The following table covers 16 crystals of space group C2/m that contain copper and gives their maximum zone-centre phonon frequency without LO shift, density and shear modulus as calculated with EAM in LAMMPS.

```
crystal   max. phonon at Γ, no LO shift (cm⁻¹)  density (g/cm³)  shear modulus (GPa)
CuAu7                                    154.7            18.70                 12.2
CuAgPd2                                  213.4            10.87                 40.9
CoCuAg2                                  225.4             9.62                 42.8
Cu3Au2                                   227.3            14.37                 47.7
Co2Cu2Ag                                 232.3             9.11                 31.2
NiCu4                                    252.0             8.86                 55.1
NiCu6                                    255.4             8.88                 53.4
NiCu7                                    262.6             8.88                 53.2
CoCu4                                    276.1             8.89                 53.3
CoCu3                                    290.4             8.89                 55.1
AlCu5                                    302.4             7.88                 52.1
Co2Cu                                    306.9             8.85                 61.8
CoNiCu                                   308.5             8.91                 70.3
Co3Cu                                    309.4             8.83                 62.0
CoNi2Cu                                  312.7             8.91                 75.6
Al3Cu4                                   381.1             6.20                 54.4
```

Crystals with a higher density mostly have a lower maximum zone-centre phonon frequency without LO shift. CoNiCu and NiCu4 go the other way. CoNiCu has the higher density, 8.91 g/cm³ against 8.86 g/cm³, and still its maximum zone-centre phonon frequency without LO shift is higher, 308.5 cm⁻¹ against 252.0 cm⁻¹. Another exception involves CoNi2Cu and NiCu6. CoNi2Cu shows the higher density, 8.91 g/cm³ versus 8.88 g/cm³, but its maximum zone-centre phonon frequency without LO shift of 312.7 cm⁻¹ is higher than the 255.4 cm⁻¹ of NiCu6. The density ranges from 6.20 g/cm³ for Al3Cu4 up to 18.70 g/cm³ for CuAu7.